**Minimum direct gap and electron affinity of films that contain selenium**

The table below lists the minimum direct gap and electron affinity of 11 films that contain selenium, all calculated with r2SCAN in the unnamed code.

<table>
<tr><th>crystal</th><th>crystal structure</th><th>film</th><th>minimum direct gap (eV)</th><th>electron affinity (eV)</th></tr>
<tr><td>Pb5Te3Se2(11-20)</td><td>R-3m</td><td>6.7 Å</td><td>0.5</td><td>4.243</td></tr>
<tr><td>MgSn2Pb2Se5(010)</td><td>Imm2</td><td>12.0 Å</td><td>1.2</td><td>3.405</td></tr>
<tr><td>Cd2TeSe(11-20)</td><td>P3m1</td><td>9.1 Å</td><td>1.9</td><td>3.919</td></tr>
<tr><td>Cd5Se4S(100)</td><td>Imm2</td><td>6.5 Å</td><td>1.9</td><td>3.992</td></tr>
<tr><td>Lu2Se3(010)</td><td>Immm</td><td>11.0 Å</td><td>2.0</td><td>3.909</td></tr>
<tr><td>Zr5Ti5Se2O18(100)</td><td>–</td><td>10 Å, Se at the surface</td><td>2.5</td><td>4.754</td></tr>
<tr><td>Zn2Cd3Se2S3(11-20)</td><td>R3m</td><td>4.0 Å</td><td>2.6</td><td>3.560</td></tr>
<tr><td>Zn5Te4Se(11-20)</td><td>R3m</td><td>4.2 Å</td><td>2.9</td><td>2.813</td></tr>
<tr><td>MgCdSe2(11-20)</td><td>R3m</td><td>4.3 Å</td><td>2.9</td><td>3.437</td></tr>
<tr><td>Sr5TeSe4(100)</td><td>I4/m</td><td>5.0 Å</td><td>3.0</td><td>1.726</td></tr>
<tr><td>BeSe(110)</td><td>zinc blende</td><td>20.1 Å</td><td>3.3</td><td>3.392</td></tr>
</table>

If we compare the electron affinity with the minimum direct gap, the one generally rises as the other falls, though not in every case. Zr5Ti5Se2O18(100) does not fit this tendency: its electron affinity is larger than that of MgSn2Pb2Se5(010) (4.754 eV against 3.405 eV), yet its minimum direct gap is larger (2.5 eV against 1.2 eV). The largest minimum direct gap in the table belongs to BeSe(110), at 3.3 eV, and the smallest to Pb5Te3Se2(11-20), at 0.5 eV. Compare MgSn2Pb2Se5(010) with BeSe(110). The electron affinity is almost equal (3.405 eV against 3.392 eV), while the minimum direct gap is 1.2 eV for the one and 3.3 eV for the other.